Crystals that contain hafnium: formation energy and density of states near the Fermi level

This section looks at 13 crystals that contain hafnium. For each of them, the formation energy and density of states near the Fermi level were calculated with PBEsol, using VASP 6.6.1.

| crystal | formation energy (eV/atom) | DOS within 0.2 eV of the Fermi level (states/eV per atom) |
|---|---|---|
| HfNbSnPbO6 (F-43m) | -2.30 | 0.408 |
| HfTaMoSi6 (P2) | -0.57 | 0.284 |
| Zr2Hf2CN3 (P3m1) | -1.65 | 0.258 |
| HfTiSi3Ge (C2) | -0.58 | 0.346 |
| HfTi2MoN4 (I-4m2) | -1.55 | 0.550 |
| HfCoB (P-62m) | -0.73 | 0.354 |
| HfInFeCo (F-43m) | -0.24 | 0.321 |
| Hf3NbAlSi3 (Pm) | -0.74 | 0.250 |
| ZrHfW4 (F-43m) | -0.15 | 0.430 |
| HfAg5Sn2 (Pmm2) | -0.04 | 0.427 |
| HfCrN2 (Pmm2) | -1.09 | 0.222 |
| HfCuF6 (P-1) | -2.90 | 0.814 |
| ZrHfSiSe6 (P3m1) | -0.64 | 0.448 |

HfAg5Sn2 has the highest formation energy in the table (-0.04 eV/atom), while the lowest formation energy belongs to HfCuF6 (-2.90 eV/atom). Knowing the formation energy of a crystal here does not say much about its density of states near the Fermi level.